The table lists the densities of 8 crystals that contain silicon, calculated with PBE in the unnamed code. The mean atomic mass follows directly from the formula.

```
crystal         mean atomic mass (u)  density (g/cm³)
Nb4Si (Pm-3m)                     80             6.58
Zr3Si2 (R-3m)                     66             5.20
ZrSi2 (Cmcm)                      49             4.86
Si3Te (P6/mmm)                    53             4.40
Al3Si2I (R3m)                     44             3.33
Si2Sb (Cccm)                      59             3.17
BeSi (R-3m)                       19             2.61
ZrSi2O6 (C222)                    27             2.58
```

Broadly, density and mean atomic mass rise together, so a higher density usually means a higher mean atomic mass. ZrSi2 goes against this: its density is higher than that of Si2Sb (4.86 g/cm³ against 3.17 g/cm³), yet its mean atomic mass is lower (49 u against 59 u). Si2Sb is less dense than ZrSi2 although its atoms are heavier, because they take up more room: 31.1 Å³ per atom against 16.8 Å³. The highest density belongs to Nb4Si (6.58 g/cm³), the lowest to ZrSi2O6 (2.58 g/cm³).